The gap between filled and empty levels and outward shift of the neighbours of 14 selenium vacancies are tabulated below. I obtained them from calculations with r2SCAN, carried out in the unnamed plane-wave code.

```
crystal,crystal structure,defect,gap between filled and empty levels (eV),mean outward shift of neighbours (Å)
Ge2Sn4Te3Se3,Pm,"Se vacancy (site 1 of 3), cell of 23 atoms",0.000,-0.24
SnPb5Se2S4,Cmmm,"Se vacancy (site 1 of 2), cell of 23 atoms",0.000,-0.10
ThSeO,P4/nmm,"Se vacancy, cell of 23 atoms",0.000,-0.03
GaCuHg2Se4,I-42m,"Se vacancy, cell of 31 atoms",0.493,-0.17
Zn3Hg2Se5,R3m,"Se vacancy (site 2 of 5), cell of 29 atoms",0.587,-0.42
Th2SeN2,I4/mmm,"Se vacancy, cell of 24 atoms",0.648,-0.01
Mo5Te2Se8,–,"Se vacancy (site 7 of 8), sheet, cell of 29 atoms",0.869,-0.01
ZnCd5Se3S3,P3m1,"Se vacancy (site 2 of 3), cell of 47 atoms",1.276,-0.46
Zn2Cd3TeSe4,Imm2,"Se vacancy (next to 3 Cd and 1 Zn), cell of 29 atoms",1.311,-0.33
SrAgBiSe3,P2_1/m,"Se vacancy (next to 1 Ag, 2 Bi and 3 Sr), cell of 23 atoms",1.371,-0.11
Ge2Se3S,C2,"Se vacancy (site 2 of 2), cell of 47 atoms",1.494,-0.36
MgZn4Te2Se3,Cm,"Se vacancy (next to 2 Mg and 2 Zn), cell of 29 atoms",1.827,-0.32
ZnSe,R3m,"Se vacancy (site 4 of 4), cell of 31 atoms",1.921,-0.13
Ga2CdSe4,I-4,"Se vacancy, cell of 34 atoms",2.011,-0.16
```

I see no clear relation between outward shift of the neighbours and gap between filled and empty levels in this table.